Crystals of space group Cm, effective electron mass and band gap

I calculated the effective electron mass and band gap of 9 crystals of space group Cm with optB88-vdW in VASP, and the table below lists the results. The crystal structures were relaxed beforehand with PBEsol, not with the method used here. The column with mean atomic mass is taken from the formula, not from any calculation.

| crystal | electron mass (mₑ) | mean atomic mass (u) | band gap (eV) |
|---|---|---|---|
| Ge5Te2Se2S | 0.137 | 80.84 | 0.3 |
| Al5In3Sb8 | 0.050 | 90.84 | 0.7 |
| Cd5PbSe3S3 | 0.191 | 91.86 | 0.8 |
| B4PN3 | 0.448 | 14.53 | 1.5 |
| YAl2Ga2InN6 | 0.202 | 40.10 | 1.7 |
| YAlGaN3 | 0.241 | 37.94 | 1.9 |
| Ga2SiGeO7 | 0.332 | 32.01 | 2.8 |
| Al2SiGeO7 | 0.464 | 24.24 | 3.8 |
| Sc2SiGeO7 | 2.304 | 27.51 | 4.5 |

There is a tendency for the band gap to be larger in crystals whose effective electron mass is larger, but it does not hold for every pair. B4PN3 does not fit this: its effective electron mass is larger than that of YAlGaN3 (0.448 mₑ against 0.241 mₑ), yet its band gap is smaller (1.5 eV against 1.9 eV). Of all entries, Sc2SiGeO7 comes out with the largest effective electron mass (2.304 mₑ), while Al5In3Sb8 has the smallest (0.050 mₑ).